Notes on crystals of space group Cm: densities of states near the Fermi level

We consider 20 crystals of space group Cm. Their densities of states near the Fermi level were computed in FLEUR at the PBE level and are listed below. The structures used here come from an earlier relaxation with PBEsol. The mean atomic mass depends only on the formula. It is therefore not an outcome of the calculations.

| crystal | DOS within 0.2 eV of the Fermi level (states/eV per atom) | mean atomic mass (u) |
|---|---|---|
| HfNb | 1.45 | 136 |
| HfCu | 0.84 | 121 |
| Pt3TeSe4S | 0.26 | 118 |
| Ta2W3CN4 | 0.35 | 98 |
| NiCu2Ir | 1.07 | 95 |
| MgIn2As | 0.23 | 82 |
| Ga3Sn | 0.27 | 82 |
| WMoAs2P2 | 0.18 | 82 |
| Nb3WC2 | 0.39 | 81 |
| ZrCu | 0.99 | 77 |
| VW2CN2 | 0.34 | 76 |
| NbWAsP3 | 0.40 | 74 |
| NiCu2Ag | 0.51 | 73 |
| Ta2Nb3CN4 | 0.32 | 71 |
| TiTa2NbC4 | 0.31 | 69 |
| Fe2CoPtB2 | 0.83 | 65 |
| Al3AgSn | 0.39 | 62 |
| Nb3AlC2N2 | 0.39 | 45 |
| AlCo | 0.83 | 43 |
| Fe2CoNiB2 | 0.91 | 42 |

Here the mean atomic mass does not follow the density of states near the Fermi level in any clear way. The mean density of states near the Fermi level is 0.85 states/eV per atom among the 4 crystals that contain copper. It is 0.49 states/eV per atom among all other entries. In density of states near the Fermi level, HfCu and Fe2CoPtB2 are nearly alike, at 0.84 states/eV per atom and 0.83 states/eV per atom. In mean atomic mass they differ clearly, at 121 u and 65 u. Of all entries, HfNb has the highest density of states near the Fermi level (1.45 states/eV per atom). At the other end stands WMoAs2P2, with 0.18 states/eV per atom. A caution is in order. Calculations like these do not establish that each crystal can be made, and some exist only on paper.